# Calculated values of work function and surface energy: films that contain molybdenum

Listed here are 10 films that contain molybdenum together with their work function and surface energy, as calculated in CP2K at the PBE level.

```
crystal         crystal structure    film  work function (eV)  surface energy (J/m²)
RuMoN2(100)                  Pnnm   7.4 Å                4.82                    1.1
HfMoN2(11-20)               P-6m2   7.5 Å                3.89                    1.5
WMoN(110)                    P2/m   4.9 Å                4.79                    1.8
WMoSi2Ge2(110)               P4mm   4.6 Å                4.64                    1.8
MoSiC2(11-20)                 R3m   6.2 Å                4.58                    1.8
TiMoN2(10-10)               P-3m1   9.8 Å                4.25                    1.9
W2MoSi6(110)                 Fmmm   3.9 Å                4.95                    2.5
TaWMo(010)                   Cmmm  13.5 Å                4.57                    3.0
Nb3Mo4(110)                  C2/m   9.2 Å                3.41                    3.0
WMo(010)                     Cmmm   6.8 Å                4.74                    3.1
```

The surface energy shows no obvious dependence on the work function across the table. The work function is largest for W2MoSi6(110), at 4.95 eV, and smallest for Nb3Mo4(110), at 3.41 eV.